## Crystals of space group P4/mmm that contain aluminium: maximum zone-centre phonon frequency without LO shift and density of states near the Fermi level

The table lists the maximum zone-centre phonon frequency without LO shift and density of states near the Fermi level of 6 crystals of space group P4/mmm that contain aluminium. The values were calculated with PBE in VASP.

\begin{tabular}{lrr}
\hline
crystal & max. phonon at Γ, no LO shift (cm⁻¹) & DOS within 0.2 eV of the Fermi level (states/eV per atom) \\
\hline
Al4NiCu & 359.3 & 0.36 \\
Al5Co & 319.0 & 0.43 \\
ZrAl & 275.5 & 0.76 \\
Al5CuWMo & 384.1 & 0.12 \\
Al5Ni2Cu3 & 342.1 & 0.22 \\
Al2Cu & 339.0 & 0.31 \\
\hline
\end{tabular}

The maximum zone-centre phonon frequency without LO shift ranges from 275.5 cm⁻¹ for ZrAl to 384.1 cm⁻¹ for Al5CuWMo. Most crystals with a higher maximum zone-centre phonon frequency without LO shift show a lower density of states near the Fermi level. The tendency does not hold for Al4NiCu and Al5Ni2Cu3. The maximum zone-centre phonon frequency without LO shift of Al4NiCu is higher: 359.3 cm⁻¹ against 342.1 cm⁻¹. But its density of states near the Fermi level is higher: 0.36 states/eV per atom against 0.22 states/eV per atom.